Below are density and mean nearest-neighbour distance for 13 crystals that contain nitrogen. The values come from PBEsol calculations run in VASP.

```
crystal            density (g/cm³)  mean nearest-neighbour distance (Å)
Al4SbAs2N (Pmm2)               4.1                                2.306
ScAl2InN4 (I-42m)              4.5                                1.968
Ga5SbP2N2 (R3m)                5.2                                2.151
Al2In2AsN3 (P3m1)              5.3                                2.028
GaIn4As4N (Imm2)               5.8                                2.467
Ga3SbN2 (P6_3mc)               6.2                                2.077
AlIn3N4 (Pm)                   6.3                                2.021
GaNi3N (Pm-3m)                 8.3                                2.021
Co3Ni3N2 (P312)                8.5                                1.842
MoN (P-62m)                    8.6                                2.022
Zr2HfNb2N5 (Immm)              9.2                                2.214
ZrTaNb2N4 (R-3m)               9.9                                2.193
HfTi2W3N6 (P3m1)              12.5                                2.162
```

The density ranges from 4.1 g/cm³ for Al4SbAs2N to 12.5 g/cm³ for HfTi2W3N6. Here the density varies without a clear connection to the mean nearest-neighbour distance. Averaged over the 4 crystals that contain aluminium, the density comes to 5.0 g/cm³. Over the others it comes to 8.2 g/cm³.